A table of maximum shift of a host atom, outward shift of the neighbours and defect formation energy for point defects in crystals that contain zirconium

Below are the maximum shift of a host atom, outward shift of the neighbours and defect formation energy of 17 point defects in crystals that contain zirconium. All values were calculated with PBE in VASP.

```
crystal     crystal structure                                                                       defect  max. shift of a host atom (Å)  mean outward shift of neighbours (Å)  defect formation energy (eV)
ZrHfO4                   Pmmn                                          Zr-on-Hf antisite, cell of 48 atoms                           0.02                                   0.0                           0.3
ZrNb3B8                P6/mmm                                          Zr-on-Nb antisite, cell of 24 atoms                           0.02                                   0.0                          -0.8
ZrHfCN                    R3m  Zr-on-Hf antisite, +2% biaxial strain in the (0001) plane, cell of 28 atoms                           0.03                                   0.0                           0.1
ZrHf2CN2               I4/mmm                                                 Zr vacancy, cell of 29 atoms                           0.09                                   0.1                           5.4
ZrHfN2               I4_1/amd                                                 Zr vacancy, cell of 31 atoms                           0.09                                   0.1                           2.4
Zr3NbC4                  R-3m                                   Zr vacancy (site 2 of 2), cell of 31 atoms                           0.09                                   0.1                           8.8
ZrTa2C3                  Immm                                                 Zr vacancy, cell of 29 atoms                           0.12                                   0.0                           5.3
Zr2As3Se                 P4mm                                   As vacancy (8-fold site), cell of 23 atoms                           0.12                                   0.0                           0.5
Zr2HfTiO8               P-42m                                    O vacancy (4-fold site), cell of 23 atoms                           0.13                                  -0.1                           5.5
ZrTiN2                 P4/mmm                                                 Ti vacancy, cell of 31 atoms                           0.13                                   0.1                           2.5
Zr3AlN                   Cmcm                                  Zr vacancy (15-fold site), cell of 29 atoms                           0.14                                   0.1                           3.5
Zr3Hf3CN5                  Cm                                   Hf vacancy (site 1 of 3), cell of 35 atoms                           0.14                                   0.1                           4.7
Zr3GeO8                 I-42m                                    O vacancy (3-fold site), cell of 23 atoms                           0.17                                   0.0                           5.9
Zr2TiPtSi4                 Pm      Pt-on-Si antisite (next to 2 Pt, 3 Si, 1 Ti and 4 Zr), cell of 32 atoms                           0.20                                   0.0                          -0.7
ZrHf2TiO8                C2/m                                                 Hf vacancy, cell of 35 atoms                           0.36                                   0.2                          16.4
Zr2Rh3Mo                 R-3m                                                 Zr vacancy, cell of 23 atoms                           0.41                                   0.0                           3.0
Na3ZrF8                  Cmcm                            Zr-on-Na antisite (site 2 of 2), cell of 24 atoms                           0.98                                  -0.3                          -7.1
```

Comparing the defect formation energy with the maximum shift of a host atom across the table reveals no clear pattern. All defects are neutral. Their energies refer to atoms exchanged with the pure elements.